Here I collect 10 point defects in crystals that contain titanium together with their density of states near the Fermi level and outward shift of the neighbours. All values come from my own PBEsol calculations in the unnamed code.

| crystal | crystal structure | defect | DOS within 0.4 eV of the Fermi level (states/eV per atom) | mean outward shift of neighbours (Å) |
|---|---|---|---|---|
| Ti | fcc | Ti vacancy, cell of 35 atoms | 1.62 | 0.02 |
| LaTiGe2 | Cmcm | La-on-Ti antisite, cell of 32 atoms | 0.68 | 0.14 |
| TiFe4Si3 | P4/mmm | Si-on-Ti antisite, cell of 32 atoms | 0.43 | -0.05 |
| Ti3Mo3P4C2 | P-3m1 | P-on-C antisite, cell of 48 atoms | 0.43 | 0.14 |
| Ti3WSi8 | Amm2 | W-on-Ti antisite (site 2 of 2), cell of 36 atoms | 0.41 | -0.01 |
| TiNbCN | C2/m | Ti-on-Nb antisite, cell of 32 atoms | 0.35 | -0.03 |
| HfTiSi4 | P2_1/m | Si vacancy (site 2 of 4), cell of 23 atoms | 0.31 | -0.01 |
| Ti2CN | R-3m | N vacancy, cell of 27 atoms | 0.29 | 0.08 |
| Hf3TiC4 | C2/m | Hf vacancy (site 1 of 2), cell of 31 atoms | 0.28 | 0.08 |
| TiW2CN2 | P-6m2 | W-on-Ti antisite, cell of 24 atoms | 0.15 | -0.01 |

If there is a connection between outward shift of the neighbours and density of states near the Fermi level in these crystals, the table does not show it clearly. If I average the density of states near the Fermi level over the 5 crystals that contain carbon, I get 0.30 states/eV per atom. For the rest the mean is 0.69 states/eV per atom.